The table gives the distance to the site's neighbours, density of states near the Fermi level and change in volume per atom calculated for 9 point defects in crystals that contain beryllium. The calculations were performed with GPAW 26.7.0 at the PBE level.

\begin{tabular}{lrrrrr}
\hline
crystal & crystal structure & defect & mean distance to neighbours (Å) & DOS within 0.4 eV of the Fermi level (states/eV per atom) & change in volume (\%) \\
\hline
BeGeAs2 & R3m & Bi-doped, cell of 28 atoms & 2.763 & 0.12 & 2.878 \\
BeAu & P2\_13 & 25\% In & 2.661 & 0.23 & 4.946 \\
ZnBe4Cu & F-43m & 25\% Pt & 2.578 & 0.14 & 1.380 \\
Be2Cu & cubic Laves & Ni-doped, cell of 24 atoms & 2.496 & 0.19 & -0.899 \\
CaBe2Ge2 & P4/nmm & 25\% Ga & 2.434 & 0.17 & -0.708 \\
YNbBe2SiGe & P3m1 & 25\% Sb & 2.337 & 0.29 & 2.869 \\
Be5Al4Fe2 & C2/m & Li-doped, cell of 33 atoms & 2.287 & 0.39 & 1.263 \\
Be5Au & F-43m & 20\% Si & 2.242 & 0.27 & 17.563 \\
Be2B & antifluorite & Si-doped, cell of 48 atoms & 2.005 & 0.25 & 1.071 \\
\hline
\end{tabular}

The density of states near the Fermi level ranges from 0.12 states/eV per atom for Bi-doped BeGeAs2 to 0.39 states/eV per atom for Li-doped Be5Al4Fe2. Crystals with a higher density of states near the Fermi level tend to have a smaller distance to the site's neighbours. An exception is found for BeAu with 25% In and CaBe2Ge2 with 25% Ga. The density of states near the Fermi level of BeAu with 25% In is higher (0.23 states/eV per atom against 0.17 states/eV per atom), yet its distance to the site's neighbours is larger (2.661 Å against 2.434 Å).